Table entries give the net spin moments per atom for 9 crystals that contain nickel. These values come from r2SCAN calculations carried out in the unnamed code. The structures were not relaxed at the level used here. They were relaxed beforehand with PBEsol. The column of mean atomic masses is derived from the formula, not from the calculations.

```
crystal      structure  mean atomic mass (u)  net moment per atom (μB)
CeYNi6B4        P6/mmm                    52                     0.108
NiIr4             R-3m                   166                     0.155
Al2Ni9Ge        P4/mmm                    55                     0.181
Na2AlNiF7         Imma                    24                     0.182
FeNi3B4             Pm                    34                     0.185
ZnNi2O4         spinel                    35                     0.286
Pr2TiNiO6        Fm-3m                    48                     0.600
FeNi6Pt         P4/mmm                    75                     0.966
Fe6Ni3Ir2Ru       Cmmm                    83                     1.926
```

The net spin moment per atom ranges from 0.108 μB for CeYNi6B4 to 1.926 μB for Fe6Ni3Ir2Ru. In this table, the net spin moment per atom and the mean atomic mass show no clear relation. A mean net spin moment per atom of 1.026 μB is found for the 3 crystals that contain iron. The rest of the table gives a mean of 0.252 μB.